For this exercise we calculated the minimum direct gap, mean nearest-neighbour distance and formation energy of 13 crystals of two elements with vdW-DF-cx, using SIESTA 5.4.2, and collected the results in the table. The mean atomic mass in the table is not a result of the calculations. It follows from the formula alone.

| crystal | structure | minimum direct gap (eV) | mean atomic mass (u) | mean nearest-neighbour distance (Å) | formation energy (eV/atom) |
|---|---|---|---|---|---|
| BN | wurtzite | 8.33 | 12.41 | 1.569 | -1.6046 |
| BN | Fmm2 | 4.38 | 12.41 | 1.458 | -1.5036 |
| Y2O3 | C2/m | 4.22 | 45.16 | 2.231 | -3.9175 |
| Y2O3 | Ia-3 | 4.18 | 45.16 | 2.250 | -3.9248 |
| Si3N4 | I-43d | 4.08 | 20.04 | 1.758 | -1.2657 |
| HfCl4 | P2/c | 3.85 | 64.06 | 2.372 | -2.1235 |
| TiO2 | P6_222 | 3.56 | 26.62 | 1.807 | -3.2118 |
| GeO2 | P6_222 | 2.76 | 34.88 | 1.762 | -1.5630 |
| BaS | rock salt | 2.36 | 84.70 | 3.186 | -2.4205 |
| BaS | NiAs type | 2.27 | 84.70 | 3.198 | -2.3124 |
| BaS | CsCl type | 1.52 | 84.70 | 3.297 | -2.2835 |
| NaSi | C2/c | 1.20 | 25.54 | 2.688 | -0.0219 |
| PtO2 | Pnnm | 0.97 | 75.69 | 2.012 | -0.7557 |

- Crystals with a larger mean nearest-neighbour distance mostly have a higher mean atomic mass as well, although this is a tendency rather than a strict rule.
- A counterexample is found in NaSi and PtO2: 2.688 Å against 2.012 Å in mean nearest-neighbour distance, so NaSi has the larger mean nearest-neighbour distance, but 25.54 u against 75.69 u in mean atomic mass, so its mean atomic mass is lower.
- No crystal in the table exceeds BaS (CsCl type) in mean nearest-neighbour distance (3.297 Å), and none falls below BN (Fmm2) (1.458 Å).